On the density, band gap and volume per atom of crystals that contain beryllium

Calculations with PBEsol in VASP gave the density, band gap and volume per atom listed here for 11 crystals that contain beryllium. The mean atomic mass was derived from the formula rather than computed.

```
crystal      structure  mean atomic mass (u)  density (g/cm³)  band gap (eV)  volume per atom (Å³)
BeCo2Si        Heusler                 38.74            6.888            0.0                  9.34
ZnBePb2As4          P1                 98.56            6.639            0.0                 24.65
Be3Sb2           P-3m1                 54.11            5.361            0.0                 16.76
HfBe7            P-6m2                 30.20            4.768            0.0                 10.52
La3BePS4         P-43m                 65.00            4.335            1.5                 24.90
Mg3BeTe4         P-43m                 74.04            4.062            2.4                 30.27
Be3Ga            P-6m2                 24.19            3.653            0.0                 11.00
BeSiCO      I2_12_12_1                 16.28            2.970            1.3                  9.10
Be2Si2AsP3          Pm                 30.25            2.962            0.0                 16.96
Mg2Be9Ga         P-62m                 16.62            2.484            0.0                 11.11
MgBe              Pmma                 16.66            1.891            0.0                 14.62
```

Where the mean atomic mass was higher, the volume per atom was usually larger too. A counterexample was BeCo2Si compared with MgBe. Its mean atomic mass of 38.74 u exceeded the 16.66 u of MgBe, but its volume per atom of 9.34 Å³ was smaller than the 14.62 Å³ of MgBe. For volume per atom, the extremes were Mg3BeTe4 at 30.27 Å³ and BeSiCO at 9.10 Å³.